The minimum direct gaps of crystals that contain aluminium, calculated

For 14 crystals that contain aluminium, the table shows minimum direct gaps. These are results of WC calculations run in FLEUR MaX-R8.1. Geometries come from an earlier relaxation with PBEsol. Mean atomic mass is not a calculated result. It follows from the formula.

| crystal | structure | mean atomic mass (u) | minimum direct gap (eV) |
|---|---|---|---|
| AlGaO3 | C2/m | 29 | 3.5 |
| Rb2NaAlF6 | Fm-3m | 33 | 7.0 |
| YScAlN3 | C2/m | 34 | 0.4 |
| AlGa2N3 | P-3m1 | 35 | 2.6 |
| AlGa2N3 | Immm | 35 | 1.4 |
| Al3AsP2 | I-4m2 | 36 | 1.7 |
| Al2GaInN4 | P-42m | 37 | 1.9 |
| YAl2InN4 | P3m1 | 39 | 1.3 |
| InAlN2 | R-3m | 42 | 2.3 |
| AlBAs2 | P3m1 | 47 | 0.3 |
| GaAl3As4 | Amm2 | 56 | 1.0 |
| Lu2AlGaS5O | Cm | 62 | 0.9 |
| AlInAs2 | P-4m2 | 73 | 0.6 |
| GaAlSb2 | R3m | 85 | 0.2 |

A larger minimum direct gap tends to go with a lower mean atomic mass, though not in every case. Not every pair follows the tendency. InAlN2 has a larger minimum direct gap than YScAlN3 (2.3 eV and 0.4 eV), but its mean atomic mass is higher (42 u and 34 u).

Calculations of this kind do not show whether all of these crystals can be made. Some exist only on paper.